Calculated change in volume per atom, maximum gap near the Fermi level and distance to the site's neighbours for yttrium-doped crystals

We consider 13 yttrium-doped crystals. Their change in volume per atom, maximum gap near the Fermi level and distance to the site's neighbours were computed in VASP at the PBE level and are listed below.

```json
[
  {"crystal": "Ca2WMoO8", "crystal structure": "I-4", "defect": "Y-doped, cell of 24 atoms", "change in volume (%)": -2.32, "max. gap near the Fermi level (eV)": 3.37, "mean distance to neighbours (Å)": 2.397},
  {"crystal": "Al2GaInN4", "crystal structure": "P3m1", "defect": "Y-doped, cell of 32 atoms", "change in volume (%)": 0.83, "max. gap near the Fermi level (eV)": 1.42, "mean distance to neighbours (Å)": 2.181},
  {"crystal": "LuF3", "crystal structure": "P-3m1", "defect": "Y-doped, cell of 36 atoms", "change in volume (%)": 0.93, "max. gap near the Fermi level (eV)": 7.46, "mean distance to neighbours (Å)": 2.286},
  {"crystal": "MgZn3Cd2O6", "crystal structure": "R3", "defect": "Y-doped, cell of 24 atoms", "change in volume (%)": 1.02, "max. gap near the Fermi level (eV)": 0.75, "mean distance to neighbours (Å)": 2.177},
  {"crystal": "Al3InN4", "crystal structure": "Pm-3m", "defect": "Y-doped, cell of 32 atoms", "change in volume (%)": 1.64, "max. gap near the Fermi level (eV)": 1.77, "mean distance to neighbours (Å)": 2.189},
  {"crystal": "ZrO2", "crystal structure": "P4_2/nmc", "defect": "Y-doped, cell of 24 atoms", "change in volume (%)": 1.95, "max. gap near the Fermi level (eV)": 4.04, "mean distance to neighbours (Å)": 2.281},
  {"crystal": "MgZnO2", "crystal structure": "P3m1", "defect": "Y-doped, −1% biaxial strain in the (0001) plane, cell of 36 atoms", "change in volume (%)": 1.98, "max. gap near the Fermi level (eV)": 1.59, "mean distance to neighbours (Å)": 2.135},
  {"crystal": "ZrTiO4", "crystal structure": "I-4m2", "defect": "Y-doped, cell of 30 atoms", "change in volume (%)": 2.03, "max. gap near the Fermi level (eV)": 2.31, "mean distance to neighbours (Å)": 2.229},
  {"crystal": "Zr2SiGeO8", "crystal structure": "I-4", "defect": "Y-doped, cell of 24 atoms", "change in volume (%)": 2.75, "max. gap near the Fermi level (eV)": 3.85, "mean distance to neighbours (Å)": 2.337},
  {"crystal": "Li6Hf2O7", "crystal structure": "C2/c", "defect": "Y-doped, cell of 30 atoms", "change in volume (%)": 2.81, "max. gap near the Fermi level (eV)": 4.26, "mean distance to neighbours (Å)": 2.246},
  {"crystal": "ScSbO4", "crystal structure": "Cmmm", "defect": "Y-doped, cell of 24 atoms", "change in volume (%)": 2.92, "max. gap near the Fermi level (eV)": 1.37, "mean distance to neighbours (Å)": 2.222},
  {"crystal": "HfSnO4", "crystal structure": "Cmmm", "defect": "Y-doped, cell of 24 atoms", "change in volume (%)": 3.02, "max. gap near the Fermi level (eV)": 2.23, "mean distance to neighbours (Å)": 2.235},
  {"crystal": "Al2SiO5", "crystal structure": "Pnma", "defect": "Y-doped, cell of 32 atoms", "change in volume (%)": 6.51, "max. gap near the Fermi level (eV)": 4.66, "mean distance to neighbours (Å)": 2.196}
]
```

The distance to the site's neighbours spans a range from 2.135 Å for Y-doped MgZnO2 to 2.397 Å for Y-doped Ca2WMoO8. The maximum gap near the Fermi level and the distance to the site's neighbours tend to rise together. Where the maximum gap near the Fermi level is larger, the distance to the site's neighbours is mostly larger too. Not every pair follows this. Y-doped Al2SiO5 has a maximum gap near the Fermi level of 4.66 eV, and Y-doped Ca2WMoO8 one of 3.37 eV. The distance to the site's neighbours of Y-doped Al2SiO5 is smaller, however, at 2.196 Å compared with 2.397 Å. The mean distance to the site's neighbours is 2.189 Å among the 3 crystals that contain aluminium. It is 2.255 Å among all other entries.